## Volume per atom and minimum direct gap for a set of crystals of space group Fd-3m

This entry records calculated volume per atom and minimum direct gap for 6 crystals of space group Fd-3m. All values were obtained with r2SCAN as implemented in the unnamed code.

```
crystal   volume per atom (Å³)  minimum direct gap (eV)
In2Sn2O7                12.183                      1.1
In2Ge2O7                10.501                      2.1
Y2Pt2O7                 12.007                      2.2
Sr2NF                   18.843                      1.8
Hf3N4                   13.201                      1.4
In2Si2O7                 9.531                      3.2
```

- There is a general tendency for the volume per atom to be smaller in crystals whose minimum direct gap is larger.
- Comparing Sr2NF with In2Sn2O7 gives a counterexample. The minimum direct gap is larger for Sr2NF (1.8 eV against 1.1 eV), while the volume per atom is larger (18.843 Å³ against 12.183 Å³).
- Along In2Si2O7 9.531 Å³, In2Ge2O7 10.501 Å³, In2Sn2O7 12.183 Å³, where a single element moves down its group, each step brings a larger value of the volume per atom.
- The largest volume per atom in the table belongs to Sr2NF, at 18.843 Å³. The smallest belongs to In2Si2O7, at 9.531 Å³.